## Data brief on crystals that contain palladium: entropy at 298 K and minimum optical phonon frequency

The table lists 10 crystals that contain palladium with their entropy at 298 K and minimum optical phonon frequency. I calculated all values with PBEsol in Quantum ESPRESSO 7.5.

```
crystal              entropy at 298 K (J/(K·mol of atoms))  min. optical phonon at Γ (cm⁻¹)
CaPd2 (cubic Laves)                                   36.9                             69.4
ScPd2Sn (Heusler)                                     41.6                             80.8
PdTe (NiAs type)                                      43.5                             82.6
MgAgPdSn (F-43m)                                      42.6                             85.8
PdAs2 (Pa-3)                                          30.8                             90.7
Pd3Sn (Cu3Au type)                                    37.8                            114.1
ZrPd2 (I4/mmm)                                        38.4                            135.2
Cu3Pd (Cu3Au type)                                    32.3                            154.1
Li2GaPd (F-43m)                                       28.0                            159.0
LiPd (WC type)                                        27.4                            192.5
```

LiPd has the highest minimum optical phonon frequency here (192.5 cm⁻¹), while CaPd2 has the lowest (69.4 cm⁻¹). The entropy at 298 K and the minimum optical phonon frequency tend to move in opposite directions in this table. MgAgPdSn and CaPd2 do not fit the tendency. With 42.6 J/(K·mol of atoms) against 36.9 J/(K·mol of atoms), MgAgPdSn has the higher entropy at 298 K, while its minimum optical phonon frequency of 85.8 cm⁻¹ is higher than the 69.4 cm⁻¹ of CaPd2.